# Point defects in crystals that contain copper, computed change in volume per atom and distance to the site's neighbours

This entry records calculated change in volume per atom and distance to the site's neighbours for 11 point defects in crystals that contain copper. All values were obtained with PBEsol as implemented in the unnamed plane-wave code.

```
crystal,crystal structure,defect,change in volume (%),mean distance to neighbours (Å)
InCuO2,R-3m,6.25% S,3.400,1.987
ZnCu2SiSe4,Pmn2_1,"Sb-doped, cell of 32 atoms",2.933,2.652
Cu3PSe4,Pmn2_1,"Sn-doped, cell of 32 atoms",2.334,2.550
NiCu,P4/mmm,"Au-doped, cell of 32 atoms",1.828,2.551
GaCuSe2,I-42d,25% Pt,1.739,2.442
Cu2O,Pn-3m,"Mo-doped, cell of 48 atoms",1.143,2.062
CuAgHgGeTe4,I-4,"In-doped, cell of 32 atoms",0.958,2.783
Hf2Cu,I4/mmm,"5.56% Zr, −0.8% biaxial strain in the (001) plane",0.051,2.997
Mg6CuSb,Amm2,4.17% Cd,-0.997,3.070
Ga4InCu3O8,Pmm2,"Si-doped, cell of 32 atoms",-1.151,1.828
Cu2ZnSnS4,I-4,20% Si,-1.980,2.175
```

Of the crystals in the table, InCuO2 with 6.25% S has the largest change in volume per atom (3.400 %) and Cu2ZnSnS4 with 20% Si the smallest (-1.980 %). No clear relation between the distance to the site's neighbours and the change in volume per atom is apparent in this table. The mean change in volume per atom is 2.335 % among the 3 crystals that contain selenium and 0.406 % among those that do not.